### A comparison of electron affinity, band gap and ionisation energy across films with (11-20) faces

The table below collects the electron affinity, band gap and ionisation energy of 18 films with (11-20) faces, all of which were calculated with HSE06@PBE in GPAW 26.7.0. Before these calculations were carried out, the crystal structures had been relaxed with a different method, PBE.

| crystal | crystal structure | film | electron affinity (eV) | band gap (eV) | ionisation energy (eV) |
|---|---|---|---|---|---|
| CsNaCl2(11-20) | R-3m | 8.9 Å | 1.203 | 5.69 | 6.90 |
| ZnSiN2(11-20) | P3m1 | 13.8 Å | 3.697 | 2.30 | 6.00 |
| MgHgS2(11-20) | R3m | 4.1 Å | 3.358 | 3.51 | 6.87 |
| AlGa2Sb3(11-20) | P3m1 | 4.4 Å | 3.594 | 1.65 | 5.24 |
| NaLaSeO(11-20) | R3m | 6.0 Å | 2.224 | 2.64 | 4.87 |
| SnPbO2(11-20) | R3m | 3.8 Å | 2.251 | 2.97 | 5.22 |
| BaHgO2(11-20) | R-3m | 6.3 Å | 1.710 | 3.44 | 5.15 |
| AlGaInP3(11-20) | P3m1 | 6.0 Å | 4.625 | 1.30 | 5.93 |
| CdZnS2(11-20) | R3m | 8.0 Å | 3.857 | 2.93 | 6.79 |
| Cs2HF(11-20) | R-3m | 8.8 Å | 0.664 | 3.12 | 3.78 |
| MgCd2Te3(11-20) | P3m1 | 9.3 Å | 3.588 | 2.34 | 5.93 |
| NaS(11-20) | P6_3/mmc | 11.3 Å | 2.603 | 2.24 | 4.84 |
| CaZn2As2(11-20) | P-3m1 | 8.4 Å | 3.021 | 1.54 | 4.56 |
| SrPbF4(11-20) | R-3m | 8.4 Å | 1.220 | 6.26 | 7.48 |
| AlBPN(11-20) | P3m1 | 7.9 Å | 3.183 | 2.45 | 5.64 |
| NaYO2(11-20) | R-3m | 3.4 Å | 1.520 | 4.05 | 5.57 |
| InBSbP(11-20) | P3m1 | 7.9 Å | 3.656 | 1.33 | 4.98 |
| CaClF(11-20) | P6_3/mmc | 7.8 Å | 1.442 | 6.85 | 8.29 |

On the whole, crystals with a larger band gap tend to have a smaller electron affinity, although the tendency is not without exceptions. An exception can be seen in CdZnS2(11-20) compared with CaZn2As2(11-20), since CdZnS2(11-20) has a larger band gap (2.93 eV as opposed to 1.54 eV) but a larger electron affinity (3.857 eV as opposed to 3.021 eV).